**Surface energy and band gap for a set of films with (110) faces**

The table lists the surface energy and band gap of 13 films with (110) faces, calculated with r2SCAN in GPAW.

| crystal | crystal structure | film | surface energy (J/m²) | band gap (eV) |
|---|---|---|---|---|
| LiI(110) | rock salt | 4.3 Å | 0.1 | 4.6 |
| PbSe(110) | rock salt | 8.8 Å | 0.3 | 1.4 |
| MgSe(110) | zinc blende | 4.2 Å | 0.5 | 3.7 |
| InAs(110) | zinc blende | 17.2 Å | 0.6 | 0.7 |
| SrSi2(110) | I4_1/amd | 7.8 Å | 0.7 | 0.0 |
| LiCdPtSn(110) | F-43m | 6.9 Å | 0.7 | 0.0 |
| AlAs(110) | zinc blende | 6.0 Å | 0.9 | 0.6 |
| ZrCoSb(110) | half-Heusler | 6.5 Å | 1.9 | 0.0 |
| TiNbCu2(110) | P4mm | 6.6 Å | 2.1 | 0.0 |
| AlN(110) | zinc blende | 12.4 Å | 2.5 | 3.3 |
| TiMoN(110) | I4_1md | 4.4 Å | 2.8 | 0.0 |
| Mo(110) | bcc | 8.9 Å | 3.1 | 0.0 |
| WMo(110) | CsCl type | 4.4 Å | 3.1 | 0.0 |

Separating the 3 crystals that contain molybdenum from the rest gives mean surface energy values of 3.0 J/m² and 1.0 J/m², respectively. A higher surface energy generally goes with a smaller band gap, although not in every case. AlN(110) and SrSi2(110) run against this tendency. AlN(110) has the higher surface energy of the two (2.5 J/m² against 0.7 J/m²), yet its band gap is larger (3.3 eV against 0.0 eV).